The following table holds net spin moments per atom of 9 crystals that contain copper, as computed with r2SCAN in VASP 6.6.1. The structures come from an earlier relaxation with PBE+U, a different method from the one used here. The mean atomic mass follows from the formula of each crystal and is no output of the calculations.

| crystal | structure | net moment per atom (μB) | mean atomic mass (u) |
|---|---|---|---|
| Mn7CuPt2O12 | C2 | 0.3 | 47 |
| MnCu2AgF7 | C2/m | 0.6 | 38 |
| K3FeCuO4 | Cmcm | 0.4 | 33 |
| K3NiCu2F9 | P4/mmm | 0.1 | 32 |
| VCuAgF6 | P4_2nm | 0.1 | 37 |
| CaCrCuF6 | P-31c | 0.3 | 30 |
| MnCu2F8 | P2_1/c | 0.5 | 30 |
| Fe2Cu2O3 | I4_1/amd | 0.0 | 41 |
| MnCuF5 | P2_1/c | 0.0 | 30 |

For this set, knowing the mean atomic mass tells us little about the net spin moment per atom.